## Films with (11-20) faces: minimum direct gap, electron affinity, mean nearest-neighbour distance and ionisation energy

This table covers 7 films with (11-20) faces. Their minimum direct gap, electron affinity, mean nearest-neighbour distance and ionisation energy were calculated in Quantum ESPRESSO 7.5 at the LDA level.

```
crystal	crystal structure	film	minimum direct gap (eV)	electron affinity (eV)	mean nearest-neighbour distance (Å)	ionisation energy (eV)
LiZnSb(11-20)	P6_3mc	4.3 Å	0.94	3.5	2.576	4.5
Pb2TeSe(11-20)	R-3m	4.4 Å	1.24	3.7	2.841	4.9
Cd2TeSe(11-20)	P3m1	11.0 Å	1.18	4.4	2.620	5.6
LiGaO2(11-20)	R-3m	4.3 Å	2.14	3.7	1.871	5.8
ZnSiAsP(11-20)	R3m	3.8 Å	1.37	4.5	2.210	5.9
NaNbO3(11-20)	R3c	10.8 Å	2.63	4.3	1.954	6.9
LiNbO3(11-20)	R3c	5.1 Å	3.56	3.4	1.855	6.9
```

Across the table, minimum direct gap and mean nearest-neighbour distance mostly move in opposite directions, a larger minimum direct gap usually meaning a smaller mean nearest-neighbour distance. Despite a minimum direct gap of 1.24 eV, larger than the 0.94 eV of LiZnSb(11-20), Pb2TeSe(11-20) has a mean nearest-neighbour distance of 2.841 Å, which is larger than the 2.576 Å of LiZnSb(11-20). Of all entries, Pb2TeSe(11-20) has the largest mean nearest-neighbour distance, at 2.841 Å, and LiNbO3(11-20) the smallest, at 1.855 Å.